## Computed values for point defects in crystals that contain indium: defect formation energy and gap between filled and empty levels

This table collects the calculated defect formation energy and gap between filled and empty levels of 11 point defects in crystals that contain indium. All values come from PBEsol calculations carried out in Quantum ESPRESSO 7.5.

<table>
<tr><th>crystal</th><th>crystal structure</th><th>defect</th><th>defect formation energy (eV)</th><th>gap between filled and empty levels (eV)</th></tr>
<tr><td>AlIn2Sb3</td><td>I-4m2</td><td>Sb-on-In antisite, cell of 30 atoms</td><td>1.438</td><td>0.3</td></tr>
<tr><td>GaIn3P4</td><td>Cm</td><td>In-on-Ga antisite, cell of 32 atoms</td><td>0.251</td><td>0.7</td></tr>
<tr><td>ScAl2InN4</td><td>P3m1</td><td>Li interstitial, cell of 33 atoms</td><td>1.177</td><td>0.0</td></tr>
<tr><td>Cs2InAgCl6</td><td>Fm-3m</td><td>In interstitial, cell of 31 atoms</td><td>1.642</td><td>0.0</td></tr>
<tr><td>ScGa2InO6</td><td>R3</td><td>Ga-on-In antisite, cell of 40 atoms</td><td>-0.482</td><td>2.8</td></tr>
<tr><td>GaIn2P3</td><td>P3m1</td><td>In-on-Ga antisite, cell of 24 atoms</td><td>0.219</td><td>0.6</td></tr>
<tr><td>In2SbAs</td><td>R3m</td><td>In vacancy (next to 3 As and 1 Sb), cell of 31 atoms</td><td>2.672</td><td>0.0</td></tr>
<tr><td>Sc2AlIn2N5</td><td>R3m</td><td>Al vacancy, cell of 39 atoms</td><td>7.330</td><td>0.0</td></tr>
<tr><td>In4SbP3</td><td>I-42m</td><td>P-on-Sb antisite, cell of 32 atoms</td><td>-0.324</td><td>0.1</td></tr>
<tr><td>InAlSb2</td><td>P3m1</td><td>Al-on-In antisite, cell of 36 atoms</td><td>-0.150</td><td>0.4</td></tr>
<tr><td>In2AsP</td><td>Pm</td><td>As-on-In antisite (site 6 of 6), cell of 24 atoms</td><td>1.562</td><td>0.0</td></tr>
</table>

There is a general tendency for a higher defect formation energy to be accompanied by a smaller gap between filled and empty levels. One departure from the tendency involves the In-on-Ga antisite in GaIn3P4 and the P-on-Sb antisite in In4SbP3. Although the In-on-Ga antisite in GaIn3P4 has the higher defect formation energy of the two, at 0.251 eV against -0.324 eV, its gap between filled and empty levels of 0.7 eV is larger than the 0.1 eV of the P-on-Sb antisite in In4SbP3. Averaged over the 3 crystals that contain gallium, the gap between filled and empty levels is 1.4 eV. For the others the mean is 0.1 eV. The defects considered carry no charge, and their energies assume that atoms are exchanged with the pure elements.